# Density of states near the Fermi level, volume per atom, density and maximum atomic spin moment for a set of crystals that contain cobalt

Using VASP 6.6.1 with PBEsol, we calculated the density of states near the Fermi level, volume per atom, density and maximum atomic spin moment of 9 crystals that contain cobalt. The results are tabulated here.

| crystal | structure | DOS within 0.2 eV of the Fermi level (states/eV per atom) | volume per atom (Å³) | density (g/cm³) | max. spin moment of an atom (μB) |
|---|---|---|---|---|---|
| CoPtIrRu | P4mm | 1.2 | 13.25 | 17.15 | 1.39 |
| Co4WMo | F-43m | 1.7 | 11.59 | 12.31 | 0.36 |
| Ba2FeCoO6 | Fm-3m | 0.5 | 11.84 | 6.81 | 2.63 |
| CoNiPdPt | P2/m | 1.3 | 12.89 | 13.50 | 1.94 |
| Co2NiRh | R-3m | 1.3 | 11.44 | 10.14 | 1.77 |
| Mn4Co3Ni | P4/mmm | 0.9 | 11.29 | 8.37 | 3.14 |
| MnFe2CoGe2 | P3m1 | 0.6 | 11.31 | 9.08 | 2.76 |
| MnFeCo | I4mm | 1.2 | 10.91 | 8.61 | 2.19 |
| NbCo4Ir2W | Amm2 | 0.8 | 12.54 | 14.85 | 0.24 |

We find the smallest maximum atomic spin moment for NbCo4Ir2W, 0.24 μB, and the largest for Mn4Co3Ni, 3.14 μB. Where the density is higher, the maximum atomic spin moment is usually smaller. An exception is CoPtIrRu, whose density of 17.15 g/cm³ exceeds that of Co4WMo (12.31 g/cm³), yet whose maximum atomic spin moment (1.39 μB) is larger than that of Co4WMo (0.36 μB).